### Crystals of four elements: net spin moments per atom

This table gives the net spin moments per atom of 9 crystals of four elements. The values come from HSE06 calculations run in VASP. These calculations start from structures relaxed with PBEsol. The mean atomic mass follows directly from the formula of each crystal.

```
crystal             net moment per atom (μB)  mean atomic mass (u)
V2MnCoO7 (C2)                          0.727                 29.80
Cs2MnH3F3 (Fmm2)                       0.333                 42.31
BaNbFe2O6 (R3)                         0.100                 43.79
CdCuSn2O6 (R3)                         0.100                 50.94
Ta2NbVO8 (Pmmm)                        0.234                 52.81
HfRuSn2O6 (P4/mmm)                     0.200                 61.30
Mn6TeSe4S (P3m1)                       2.500                 67.10
ZnCr4CuSe8 (F-43m)                     0.800                 69.19
CeZnSbO (P4/nmm)                       0.250                 85.81
```

Split the table by whether the crystals contain oxygen. The 6 that do have a mean net spin moment per atom of 0.269 μB. The others average 1.211 μB. These data show no clear dependence of the net spin moment per atom on the mean atomic mass.